Calculated with PBE+D3 in VASP 6.6.1, the band gap, electron affinity and ionisation energy of 7 single layers are set out below. The geometries were taken from an earlier relaxation with PBEsol.

```
crystal      band gap (eV)  electron affinity (eV)  ionisation energy (eV)
BiSbSe3               0.64                   4.882                   5.519
BiSbTeSe2             0.88                   4.663                   5.545
Al4Te2SeS             1.76                   3.810                   5.566
BiSbTe3               0.81                   4.284                   5.099
HgGeBr6               1.49                   5.265                   6.756
Al3GaTe2SeS           1.78                   3.764                   5.544
HgGeCl6               2.53                   4.916                   7.448
```

Where the band gap is larger, the ionisation energy is generally higher too. Al3GaTe2SeS is an exception: its band gap is larger than that of HgGeBr6 (1.78 eV against 1.49 eV), yet its ionisation energy is lower (5.544 eV against 6.756 eV). The band gap ranges from 0.64 eV for BiSbSe3 to 2.53 eV for HgGeCl6. The 3 crystals that contain antimony have a mean band gap of 0.78 eV, against 1.89 eV for the rest.